Exercise: maximum gap near the Fermi level and outward shift of the neighbours of point defects in crystals that contain oxygen

The maximum gap near the Fermi level and outward shift of the neighbours of 10 point defects in crystals that contain oxygen are given below. These values come from calculations with PBE in VASP 6.6.1.

| crystal | crystal structure | defect | max. gap near the Fermi level (eV) | mean outward shift of neighbours (Å) |
|---|---|---|---|---|
| HfO2 | Pca2_1 | O vacancy (4-fold site), cell of 23 atoms | 2.27 | 0.0 |
| HfSi3O8 | P2 | Si vacancy (site 3 of 3), cell of 23 atoms | 4.38 | 0.2 |
| ZnCdGe2O6 | R3 | Cd vacancy, cell of 39 atoms | 2.04 | 0.0 |
| SiGe3O8 | Immm | Si-on-Ge antisite (site 2 of 2), cell of 36 atoms | 1.92 | −0.1 |
| BaTiO3 | P4mm | Ti vacancy, cell of 29 atoms | 2.41 | 0.2 |
| HfZn2O4 | spinel | O vacancy, cell of 27 atoms | 1.95 | −0.2 |
| LiAg3O2 | Ibam | Ag vacancy (8-fold site), cell of 23 atoms | 0.86 | 0.1 |
| MgH2SeO5 | C2/c | Se-on-Mg antisite, cell of 36 atoms | 1.63 | 0.3 |
| MgZn2O3 | P6_3mc | O vacancy (next to 1 Mg and 3 Zn), cell of 35 atoms | 0.97 | −0.1 |
| ZrHfO4 | Pmmn | Zr-on-Hf antisite, cell of 48 atoms | 4.19 | 0.0 |

For the Si vacancy in HfSi3O8 the maximum gap near the Fermi level is 4.38 eV, the largest value in the table. For the Ag vacancy in LiAg3O2 it is 0.86 eV, the smallest value. Plotting the maximum gap near the Fermi level against the outward shift of the neighbours would give a scattered picture. In this table the two show no clear connection. We now average the maximum gap near the Fermi level over two groups. For the 4 crystals that contain hafnium, the mean is 3.20 eV. For all others it is 1.64 eV.